Calculated distance to the site's neighbours, density of states near the Fermi level and change in volume per atom of point defects in crystals that contain phosphorus

For 12 point defects in crystals that contain phosphorus, the distance to the site's neighbours, density of states near the Fermi level and change in volume per atom were computed with r2SCAN using VASP, and the results are given in the table.

| crystal | crystal structure | defect | mean distance to neighbours (Å) | DOS within 0.4 eV of the Fermi level (states/eV per atom) | change in volume (%) |
|---|---|---|---|---|---|
| In3AsP2 | P-3m1 | 16.7% Cd | 2.8028 | 0.458 | -0.4 |
| ZrRuP | P-62m | 16.7% As | 2.6939 | 0.490 | 1.3 |
| Ti2PBr | P-6m2 | 25% Se, +2% biaxial strain in the (0001) plane | 2.6779 | 0.832 | -2.0 |
| Ta2Nb2AsP3 | C2 | 8.33% Si | 2.5973 | 0.223 | 0.4 |
| MoP | WC type | Cl-doped, cell of 36 atoms | 2.5026 | 0.400 | 0.4 |
| WP2 | Cmc2_1 | Te-doped, cell of 36 atoms | 2.3918 | 0.172 | 1.9 |
| In4SbP2N | Pmm2 | 25% Sn | 2.2865 | 0.104 | 1.3 |
| AlGaPN | Pmm2 | 25% O | 2.2301 | 0.111 | -4.6 |
| Nb2PC | P6_3/mmc | N-doped, cell of 32 atoms | 2.2258 | 0.347 | -0.2 |
| Ga4PN3 | P3m1 | Cd-doped, cell of 32 atoms | 2.2099 | 0.049 | 1.6 |
| KSrNbPO6 | F-43m | Sc-doped, cell of 40 atoms | 2.1179 | 0.260 | 0.2 |
| AlGa2PN2 | P3m1 | 25% Ge | 2.0113 | 0.101 | 2.5 |

A higher density of states near the Fermi level tends to go with a larger distance to the site's neighbours, although the relation is not strict. Compared with In4SbP2N with 25% Sn, Sc-doped KSrNbPO6 has a higher density of states near the Fermi level (0.260 states/eV per atom versus 0.104 states/eV per atom) but a smaller distance to the site's neighbours (2.1179 Å versus 2.2865 Å), contrary to the general pattern.

Similarly, N-doped Nb2PC has a higher density of states near the Fermi level than Te-doped WP2 (0.347 states/eV per atom and 0.172 states/eV per atom, respectively), whereas its distance to the site's neighbours is smaller, at 2.2258 Å against 2.3918 Å for Te-doped WP2. Averaged over the 3 crystals that contain gallium, the distance to the site's neighbours is 2.1504 Å. The remaining crystals give a mean of 2.4774 Å. At 2.8028 Å, In3AsP2 with 16.7% Cd has the largest distance to the site's neighbours in the table, and AlGa2PN2 with 25% Ge, at 2.0113 Å, has the smallest.